**Crystals that contain lead: calculated mean nearest-neighbour distance and transverse speed of sound**

Calculations with PET-MAD-S 1.6 in UPET supply the mean nearest-neighbour distance and transverse speed of sound of the 6 crystals that contain lead gathered in the following table.

| crystal | structure | mean nearest-neighbour distance (Å) | transverse speed of sound (km/s) |
|---|---|---|---|
| Ba7CaPb16 | Pm | 3.26 | 1.220 |
| CdSnPbSe3 | P3m1 | 2.95 | 1.726 |
| Na2SrPbS4 | I-42m | 2.64 | 1.716 |
| Si4Ge6SnPb | Pmm2 | 2.44 | 2.731 |
| Si9Ge2PbC12 | P3m1 | 1.91 | 5.865 |
| Si7PbC8 | P3m1 | 1.90 | 5.615 |

The mean nearest-neighbour distance ranges from 1.90 Å for Si7PbC8 to 3.26 Å for Ba7CaPb16. Where the transverse speed of sound is higher, the mean nearest-neighbour distance is usually smaller. One exception is CdSnPbSe3: its transverse speed of sound is higher than that of Na2SrPbS4 (1.726 km/s against 1.716 km/s), yet its mean nearest-neighbour distance, 2.95 Å, is larger than that of Na2SrPbS4, 2.64 Å.